Survey of Poisson's ratio, lattice parameter a, elastic constant C44 and density across crystals of the CsCl type

The table lists 9 crystals of the CsCl type with their Poisson's ratio, lattice parameter a, elastic constant C44 and density. All values were calculated with PET-OMat-S in UPET.

| crystal | Poisson's ratio | a (Å) | C44 (GPa) | density (g/cm³) |
|---|---|---|---|---|
| ZnIr | 0.319 | 3.035 | 115.4 | 15.3 |
| TaW | 0.372 | 3.245 | 60.4 | 17.7 |
| NbW | 0.386 | 3.247 | 43.8 | 13.4 |
| LiAg | 0.363 | 3.181 | 27.5 | 5.9 |
| CeMg | 0.229 | 3.825 | 42.0 | 4.9 |
| AlPd | 0.347 | 3.076 | 78.3 | 7.6 |
| ScCd | 0.287 | 3.545 | 54.5 | 5.9 |
| MgSc | 0.287 | 3.597 | 49.1 | 2.5 |
| LaMg | 0.302 | 3.969 | 31.8 | 4.3 |

On the whole, the lattice parameter a is smaller where the density is higher. This is a tendency, not a law. TaW is an exception. Its density is higher than that of AlPd (17.7 g/cm³ against 7.6 g/cm³). Yet its lattice parameter a, 3.245 Å, is larger than that of AlPd, 3.076 Å. Among these crystals, the density of TaW is highest, namely 17.7 g/cm³. That of MgSc is lowest, namely 2.5 g/cm³.